Band gap and effective hole mass of crystals of three elements

We ran mBJ calculations in VASP for 8 crystals of three elements. The table shows the resulting band gap and effective hole mass. We did not relax the structures again here. They had already been relaxed with r2SCAN. Note on the mass column: these values come from the formulas, not from the calculations.

| crystal | structure | band gap (eV) | mean atomic mass (u) | hole mass (mₑ) |
|---|---|---|---|---|
| Ta3NbN4 | C2 | 0.7 | 86 | 0.2 |
| TaBiO4 | Cmmm | 2.8 | 76 | 0.5 |
| ZnSiAs2 | I-42d | 1.8 | 61 | 0.2 |
| CaWS4 | I4_1/a | 1.4 | 59 | 1.5 |
| Mg4TeSe3 | P3m1 | 2.9 | 58 | 0.6 |
| Zn2CdO3 | R3 | 2.0 | 49 | 1.0 |
| InBO3 | R-3c | 4.9 | 35 | 1.8 |
| AlBN2 | P3m1 | 5.3 | 16 | 1.0 |

Crystals with a larger effective hole mass mostly have a lower mean atomic mass. An example against the trend: CaWS4 has an effective hole mass of 1.5 mₑ, Zn2CdO3 one of 1.0 mₑ. The mean atomic mass of CaWS4 is 59 u, which is higher than 49 u for Zn2CdO3.